## Point defects in crystals that contain tellurium: change in volume per atom and distance to the site's neighbours

Below you'll find change in volume per atom and distance to the site's neighbours for 9 point defects in crystals that contain tellurium. These are calculated values (r2SCAN+D3(BJ), run in the unnamed plane-wave code).

```
crystal       crystal structure                      defect  change in volume (%)  mean distance to neighbours (Å)
HfTe2                 CdI2 type  As-doped, cell of 27 atoms                  -1.8                            2.612
Bi2Te2S                    R-3m  As-doped, cell of 35 atoms                  -0.9                            2.952
BaTe                  CsCl type  Br-doped, cell of 32 atoms                  -0.9                            3.696
Bi2Te3                     R-3m  Se-doped, cell of 35 atoms                  -0.8                            3.158
Zr2TeSe2S                  P3m1  Bi-doped, cell of 48 atoms                  -0.6                            3.222
ZnCuAgSnTe4                 I-4  In-doped, cell of 32 atoms                  -0.5                            2.795
CdHg3Te4                   Pmm2  Ga-doped, cell of 32 atoms                  -0.3                            2.679
TaTe4                    P4/mcc   V-doped, cell of 40 atoms                  -0.3                            2.831
Mg2Cd3Te3Se2                 Cm  Bi-doped, cell of 30 atoms                   0.2                            2.834
```

As far as this table goes, the change in volume per atom doesn't follow the distance to the site's neighbours in any consistent way. The largest distance to the site's neighbours here belongs to Br-doped BaTe, at 3.696 Å. The smallest distance to the site's neighbours belongs to As-doped HfTe2, at 2.612 Å.